### Calculated elastic constant C33, elastic constant C11, elastic constant C44 and mean nearest-neighbour distance across crystals that contain platinum

The table below lists the elastic constant C33, elastic constant C11, elastic constant C44 and mean nearest-neighbour distance of 11 crystals that contain platinum, all calculated with EAM in LAMMPS 22 Jul 2025.

| crystal | C33 (GPa) | C11 (GPa) | C44 (GPa) | mean nearest-neighbour distance (Å) |
|---|---|---|---|---|
| Al6CuPt (P4/mmm) | 124.1 | 145.30 | 54 | 2.7620 |
| NiCu4Ag2Pt (P4/mmm) | 154.5 | 194.65 | 69 | 2.6010 |
| Fe3Ni3Pt2 (P4mm) | 194.9 | 217.90 | 98 | 2.5274 |
| FeCo2Pt (P4/mmm) | 201.6 | 213.33 | 88 | 2.5567 |
| Fe8Co7Pt (P4/mmm) | 229.7 | 240.04 | 128 | 2.4522 |
| Fe3Pd4Pt (P4/mmm) | 234.3 | 286.29 | 91 | 2.6608 |
| CoPd6Pt (R-3m) | 249.4 | 219.69 | 12 | 2.6436 |
| Fe3Co4Pt (P4/mmm) | 255.5 | 261.32 | 134 | 2.4326 |
| Fe3Ni3Pt (R3m) | 270.2 | 249.38 | 45 | 2.5093 |
| Pd2Pt3 (R-3m) | 356.6 | 378.20 | 55 | 2.7456 |
| PdPt3 (R-3m) | 366.9 | 373.82 | 56 | 2.7545 |

PdPt3 has the highest elastic constant C33 in the table, 366.9 GPa, while Al6CuPt has the lowest, 124.1 GPa. Where the elastic constant C33 is higher, the elastic constant C11 tends to be higher too.

The trend does not hold for Fe3Ni3Pt and Fe3Pd4Pt. The elastic constant C33 of Fe3Ni3Pt (270.2 GPa) exceeds that of Fe3Pd4Pt (234.3 GPa), while the elastic constant C11 of Fe3Ni3Pt (249.38 GPa) is lower than the 286.29 GPa of Fe3Pd4Pt. Split the table in two: 4 crystals contain palladium and average an elastic constant C33 of 301.8 GPa, and the remaining ones average 204.4 GPa.